**Computed change in volume per atom, substitution energy and maximum gap near the Fermi level of titanium-doped crystals**

The table lists 9 titanium-doped crystals with their change in volume per atom, substitution energy and maximum gap near the Fermi level, calculated with PBEsol in VASP.

```json
[
  {"crystal": "GeSn3O8", "crystal structure": "P2", "defect": "Ti-doped, cell of 24 atoms", "change in volume (%)": -2.061, "substitution energy (eV)": -4.243, "max. gap near the Fermi level (eV)": 1.86},
  {"crystal": "ZrHfO4", "crystal structure": "Pc", "defect": "Ti-doped, cell of 24 atoms", "change in volume (%)": -1.963, "substitution energy (eV)": 1.536, "max. gap near the Fermi level (eV)": 2.99},
  {"crystal": "ZrO2", "crystal structure": "P2_1/c", "defect": "Ti-doped, cell of 24 atoms", "change in volume (%)": -1.870, "substitution energy (eV)": 1.579, "max. gap near the Fermi level (eV)": 3.00},
  {"crystal": "ZrPtGe", "crystal structure": "half-Heusler", "defect": "Ti-doped, cell of 24 atoms", "change in volume (%)": -1.229, "substitution energy (eV)": 0.544, "max. gap near the Fermi level (eV)": 1.24},
  {"crystal": "ScInN2", "crystal structure": "P4/mmm", "defect": "Ti-doped, cell of 32 atoms", "change in volume (%)": -0.980, "substitution energy (eV)": 1.224, "max. gap near the Fermi level (eV)": 0.61},
  {"crystal": "ScTaO4", "crystal structure": "I4_1md", "defect": "Ti-doped, cell of 36 atoms", "change in volume (%)": -0.530, "substitution energy (eV)": 2.044, "max. gap near the Fermi level (eV)": 3.01},
  {"crystal": "AgGaS2", "crystal structure": "I-42d", "defect": "Ti-doped, cell of 32 atoms", "change in volume (%)": 0.450, "substitution energy (eV)": -0.741, "max. gap near the Fermi level (eV)": 1.14},
  {"crystal": "VCoNiSi3", "crystal structure": "R3m", "defect": "Ti-doped, cell of 24 atoms", "change in volume (%)": 0.995, "substitution energy (eV)": -0.657, "max. gap near the Fermi level (eV)": 0.29},
  {"crystal": "Zn2Al3InO8", "crystal structure": "Cm", "defect": "Ti-doped, cell of 28 atoms", "change in volume (%)": 2.583, "substitution energy (eV)": 1.349, "max. gap near the Fermi level (eV)": 2.15}
]
```

Crystals with a larger maximum gap near the Fermi level mostly have a higher substitution energy as well. For Ti-doped GeSn3O8 and Ti-doped ScInN2, the maximum gap near the Fermi level is 1.86 eV and 0.61 eV, and the substitution energy is −4.243 eV and 1.224 eV. Here the crystal with the larger maximum gap near the Fermi level has the lower substitution energy, against the tendency. The 5 crystals that contain oxygen have a mean maximum gap near the Fermi level of 2.60 eV, the others one of 0.82 eV.